This table holds 12 point defects in crystals that contain sodium. Its columns give the density of states near the Fermi level, change in volume per atom and distance to the site's neighbours. All values came from PBEsol calculations in VASP 6.6.1.

```
crystal,crystal structure,defect,DOS within 0.4 eV of the Fermi level (states/eV per atom),change in volume (%),mean distance to neighbours (Å)
NaScI2N2,P4/mbm,12.5% S,0.43,-4.0,2.58
NaAlSi,P4/nmm,25% Mg,0.23,-3.7,3.24
KBaNa4,P-6m2,4.17% Hf,0.80,-2.8,3.54
NaCdO2,R-3m,14.3% Mn,0.54,-2.7,1.87
NaLiFe2As2,P4mm,"P-doped, cell of 24 atoms",0.58,-1.4,2.18
NaTl,Fd-3m,12.5% In,0.29,-1.0,3.21
Na2Zn2SbAs,P4mm,12.5% Li,0.14,-0.5,2.67
Na3N,P6/mmm,12.5% O,0.10,-0.4,2.52
NaSn5,P-42_1m,"Cd-doped, cell of 24 atoms",0.29,-0.1,3.55
NaCu2,cubic Laves,"Zn-doped, cell of 24 atoms",0.29,0.8,2.54
Na2Mn2AsP,P4mm,"O-doped, cell of 24 atoms",0.57,1.3,1.96
NaZrAl4,Pm,"In-doped, cell of 24 atoms",0.48,1.8,3.08
```

Knowing the distance to the site's neighbours did not help to predict the change in volume per atom here. The two were not clearly related. KBaNa4 with 4.17% Hf and Cd-doped NaSn5 had nearly the same distance to the site's neighbours, 3.54 Å and 3.55 Å. Their change in volume per atom differed clearly: -2.8 % against -0.1 %. The change in volume per atom ranged from -4.0 % for NaScI2N2 with 12.5% S to 1.8 % for In-doped NaZrAl4.